**How crystals of space group P4mm that contain nitrogen differ in minimum optical phonon frequency, longitudinal speed of sound and elastic constant C12**

For 9 crystals of space group P4mm that contain nitrogen, the minimum optical phonon frequency, longitudinal speed of sound and elastic constant C12 shown below come from calculations with PBEsol, run in the unnamed plane-wave code.

| crystal | min. optical phonon at Γ (cm⁻¹) | longitudinal speed of sound (km/s) | C12 (GPa) |
|---|---|---|---|
| HfTaNb2N4 | 66 | 6.61 | 289.1 |
| ZrTaNb2N4 | 67 | 7.09 | 285.7 |
| HfTi2MoN4 | 88 | 7.45 | 270.3 |
| TiTaNb2N4 | 93 | 7.40 | 310.9 |
| HfV3CN3 | 96 | 7.74 | 235.1 |
| HfTiCN | 107 | 7.41 | 169.7 |
| ZrTi2TaN4 | 126 | 7.80 | 263.9 |
| Ti3NbCN3 | 161 | 9.55 | 242.1 |
| TiVCN | 184 | 10.03 | 206.9 |

By and large, the higher the longitudinal speed of sound, the higher the minimum optical phonon frequency. HfTi2MoN4 and TiTaNb2N4 go against this tendency. HfTi2MoN4 has the higher longitudinal speed of sound (7.45 km/s against 7.40 km/s), yet its minimum optical phonon frequency is lower than that of TiTaNb2N4: 88 cm⁻¹ compared with 93 cm⁻¹. Consider TiTaNb2N4 7.40 km/s, ZrTaNb2N4 7.09 km/s, HfTaNb2N4 6.61 km/s. Each step replaces one element by the one below it in the periodic table, and each step lowers the longitudinal speed of sound.